Minimum optical phonon frequency, formation energy, maximum zone-centre phonon frequency without LO shift and band gap across crystals that contain lead

This brief covers 7 crystals that contain lead. The minimum optical phonon frequency, formation energy, maximum zone-centre phonon frequency without LO shift and band gap in the table come from my PBEsol calculations in the unnamed code.

```
crystal     structure  min. optical phonon at Γ (cm⁻¹)  formation energy (eV/atom)  max. phonon at Γ, no LO shift (cm⁻¹)  band gap (eV)
Ti2MnPbO6      P4/mmm                             -195                       -2.21                                811.84            1.6
ZrTi2Pb3O9     P4/mmm                             -204                       -2.39                                736.55            1.6
HfRu2PbO6      P4/mmm                             -256                       -1.23                                721.42            0.0
BePbN2          I-42d                              115                        0.05                                633.06            0.2
Ti2Pb2O5       P4/mmm                             -153                       -2.11                                534.04            0.0
MgPb2SeS2       P-3m1                               51                       -0.80                                245.13            0.2
InPbAsSe          R3m                               15                       -0.15                                199.16            0.3
```

I see a tendency for a higher maximum zone-centre phonon frequency without LO shift to go with a lower formation energy. It is not without exceptions. Compare BePbN2 with MgPb2SeS2: BePbN2 has the higher maximum zone-centre phonon frequency without LO shift (633.06 cm⁻¹ versus 245.13 cm⁻¹), but a formation energy (0.05 eV/atom) that is higher than that of MgPb2SeS2 (-0.80 eV/atom). The crystals that contain oxygen, 4 in number, average 700.96 cm⁻¹ in maximum zone-centre phonon frequency without LO shift, while the rest average 359.12 cm⁻¹.

Reading the table: frequencies below zero stand for imaginary modes, and a structure with such a mode is not stable in this form.